Computed values of lattice parameter a and density for crystals with the zinc-blende structure that contain carbon

Calculations with SevenNet-0 in SevenNet were carried out for 8 crystals with the zinc-blende structure that contain carbon, and the resulting lattice parameter a and density are tabulated below. The mean atomic mass is not a result of the calculations but follows directly from the chemical formula.

| crystal | a (Å) | mean atomic mass (u) | density (g/cm³) |
|---|---|---|---|
| HfC | 5.043 | 95.25 | 9.86 |
| SnC | 5.086 | 65.36 | 6.60 |
| GeC | 4.601 | 42.32 | 5.77 |
| MoC | 4.696 | 53.98 | 6.92 |
| SiC | 4.378 | 20.05 | 3.17 |
| TiC | 4.748 | 29.94 | 3.71 |
| TaC | 4.833 | 96.48 | 11.35 |
| NbC | 4.862 | 52.46 | 6.06 |

A tendency can be seen in the table: where the mean atomic mass is higher, the lattice parameter a is usually larger too. An exception to this is found in TaC and SnC. The mean atomic mass of TaC is higher (96.48 u against 65.36 u), yet its lattice parameter a is smaller, at 4.833 Å compared with 5.086 Å. Of the crystals listed, SnC has the largest lattice parameter a (5.086 Å), while SiC has the smallest lattice parameter a (4.378 Å).